Ionisation energy and electron affinity of films that contain carbon

Below are the calculated ionisation energy and electron affinity of 9 films that contain carbon. The calculations used LDA as implemented in CP2K. All crystals were first relaxed with PBEsol, and the calculations were then performed on the relaxed structures.

| crystal | crystal structure | film | ionisation energy (eV) | electron affinity (eV) |
|---|---|---|---|---|
| VAlC2(10-10) | P6_3mc | 5.7 Å | 5.454 | 5.07 |
| InB3P4C8(110) | – | 11 Å, In at the surface | 4.788 | 4.68 |
| Ti2CO2(100) | I-4m2 | 8.2 Å | 4.338 | 4.30 |
| Si3Ge2C(100) | I-4m2 | 3.6 Å | 4.425 | 4.29 |
| Si2C(11-20) | P3m1 | 6.4 Å | 5.053 | 4.97 |
| Si2Ge5C(11-20) | P3m1 | 7.5 Å | 4.883 | 4.46 |
| Si2GeC(11-20) | P3m1 | 6.9 Å | 4.656 | 4.54 |
| In2CS(11-20) | R3m | 7.6 Å | 5.154 | 4.62 |
| SiGe6C(11-20) | P3m1 | 9.5 Å | 4.403 | 4.38 |

In ionisation energy, the table spans from Ti2CO2(100), at 4.338 eV, up to VAlC2(10-10), at 5.454 eV. On the whole, electron affinity and ionisation energy rise together in this table: where the electron affinity is larger, the ionisation energy is mostly higher too. A departure from this pattern is seen for InB3P4C8(110) and Si2Ge5C(11-20). Their electron affinities are 4.68 eV and 4.46 eV, so InB3P4C8(110) has the larger electron affinity, but the ionisation energies are 4.788 eV and 4.883 eV, so the ionisation energy of InB3P4C8(110) is lower. The mean ionisation energy is 4.592 eV for the 4 crystals that contain germanium and 4.957 eV for all other entries.